### Crystals of space group P6_3/mmc: elastic constant C33, shear modulus and maximum zone-centre phonon frequency without LO shift

Calculations with PET-OMAD-S in UPET gave elastic constant C33, shear modulus and maximum zone-centre phonon frequency without LO shift for 14 crystals of space group P6_3/mmc. The results are listed below.

```
crystal  C33 (GPa)  shear modulus (GPa)  max. phonon at Γ, no LO shift (cm⁻¹)
InSiB        67.25                 17.2                                 783.4
Rb3As        26.32                  5.0                                  98.2
K3As         30.29                  6.5                                 137.3
Pt2Sb3      162.54                 21.8                                 158.5
Ti2GaSi     159.00                 21.7                                 444.3
Na3As        52.44                 13.9                                 207.1
Pb2Bi        85.58                  4.0                                  77.3
Li3As        94.59                 30.0                                 457.8
LiMg2Pt     131.25                 24.9                                 433.6
TaC         708.46                 83.0                                 687.0
Nb2BAs      316.72                112.5                                 611.4
KAuTe        22.48                 15.4                                 133.4
Al3Sn        90.70                  7.9                                 245.8
AlInSe3     124.37                 20.9                                 360.9
```

A higher elastic constant C33 mostly goes with a higher shear modulus. Pb2Bi and KAuTe break the trend. The elastic constant C33 is higher for Pb2Bi (85.58 GPa) than for KAuTe (22.48 GPa). The shear modulus is lower for Pb2Bi (4.0 GPa) than for KAuTe (15.4 GPa). Nb2BAs has the highest shear modulus in the table, 112.5 GPa. The lowest shear modulus belongs to Pb2Bi, with 4.0 GPa.